**Minimum optical phonon frequency, mean nearest-neighbour distance and maximum zone-centre phonon frequency without LO shift for crystals that contain tungsten**

Here are minimum optical phonon frequency, mean nearest-neighbour distance and maximum zone-centre phonon frequency without LO shift for 16 crystals that contain tungsten. The calculations used PET-MAD-S 1.6 and were carried out in UPET.

```
crystal,structure,min. optical phonon at Γ (cm⁻¹),mean nearest-neighbour distance (Å),"max. phonon at Γ, no LO shift (cm⁻¹)"
HfWS5,I4mm,-70.29,2.28,535.51
Ta2W2Mo,I4mm,88.53,2.76,213.00
W3Si5Ge,Imm2,132.46,2.59,450.00
W3MoSi7Ge,Cm,106.57,2.59,436.92
HfW2MoN4,P3m1,89.29,2.19,585.36
Ti3W5,Im-3m,120.20,2.75,283.58
HfWO4,Pc,116.17,2.03,688.04
NbW3,P4/mmm,130.15,2.77,228.65
ZrWN2O2,Pc,124.38,1.95,834.05
Nb2RuWN3,Imm2,-71.66,2.12,594.71
TaW3CN3,P3m1,65.77,2.17,697.90
V3WP4,P-3m1,110.48,2.39,454.65
W5Si9Ge,Fmm2,100.33,2.60,437.97
HfTi2WO8,Pmm2,-82.85,1.89,936.16
Ta2WCN2,P3m1,117.14,2.20,730.22
W4BO,I-4m2,98.54,2.17,731.73
```

The mean nearest-neighbour distances mostly run against the maximum zone-centre phonon frequencies without LO shift. A crystal with a higher maximum zone-centre phonon frequency without LO shift usually has a smaller mean nearest-neighbour distance. Compare Ta2WCN2 with Nb2RuWN3. The maximum zone-centre phonon frequency without LO shift of Ta2WCN2, 730.22 cm⁻¹, is higher than the 594.71 cm⁻¹ of Nb2RuWN3. The mean nearest-neighbour distance of Ta2WCN2, 2.20 Å, is larger than the 2.12 Å of Nb2RuWN3. This goes against the tendency. The mean nearest-neighbour distance ranges from 1.89 Å for HfTi2WO8 to 2.77 Å for NbW3.

In the phonon table, imaginary frequencies are listed with a minus sign. Any entry of this kind means the structure is not stable in this form.